This table reports calculated electron affinity, ionisation energy, surface energy and mean nearest-neighbour distance for 6 films that contain oxygen. The calculations were made with vdW-DF-C09 in SIESTA.

```
crystal,crystal structure,film,electron affinity (eV),ionisation energy (eV),surface energy (J/m²),mean nearest-neighbour distance (Å)
LaYO3(010),P2_1/m,5.6 Å,0.9,3.737,1.6,2.21
LaCuSeO(100),P4/nmm,4.0 Å,3.0,4.349,1.0,2.37
MgZnO2(110),P4/mmm,10.7 Å,3.1,4.576,1.2,2.12
Lu2O3(10-11),P-3m1,8.1 Å,2.0,5.512,1.3,2.20
NaClO3(001),P2_1/m,18.7 Å,2.0,6.612,0.3,1.72
LaTaO4(010),P2/c,11.3 Å,2.9,6.712,0.9,1.99
```

Where one crystal has a larger mean nearest-neighbour distance than another, its ionisation energy is in most cases lower. Compared with LaYO3(010), LaCuSeO(100) has a larger mean nearest-neighbour distance, 2.37 Å against 2.21 Å. Its ionisation energy, however, is higher: 4.349 eV for LaCuSeO(100) and 3.737 eV for LaYO3(010). LaYO3(010) and Lu2O3(10-11) have nearly the same mean nearest-neighbour distance (2.21 Å and 2.20 Å), yet their ionisation energies differ clearly: 3.737 eV against 5.512 eV. The mean nearest-neighbour distance is largest for LaCuSeO(100) and smallest for NaClO3(001), with values of 2.37 Å and 1.72 Å.